Calculated formation energy and band gap of crystals that contain aluminium

The table lists the formation energy and band gap of 8 crystals that contain aluminium, as calculated with PBEsol in Quantum ESPRESSO. No calculation is involved in the mean atomic mass, which is given by the formula of each crystal.

| crystal | structure | formation energy (eV/atom) | mean atomic mass (u) | band gap (eV) |
|---|---|---|---|---|
| AlCoNiCu | F-43m | -0.1646 | 52.0 | 0.00 |
| MgAl2 | CdI2 type | 0.0276 | 26.1 | 0.00 |
| Al2InN3 | C2/m | -0.6911 | 35.1 | 2.33 |
| NbAl2 | P6/mmm | -0.2310 | 49.0 | 0.00 |
| Al3B2AsP4 | R3m | -0.1735 | 30.1 | 0.23 |
| Ti2Al3 | R-3m | -0.1725 | 35.3 | 0.00 |
| K2NaAlH6 | Fm-3m | -0.2856 | 13.4 | 2.23 |
| Sc2AlInN4 | Imma | -1.2372 | 36.0 | 0.66 |

In most cases, the band gap is smaller where the formation energy is higher. An exception is formed by Al2InN3 and Sc2AlInN4: Al2InN3 has the higher formation energy (-0.6911 eV/atom against -1.2372 eV/atom), yet its band gap is larger (2.33 eV against 0.66 eV).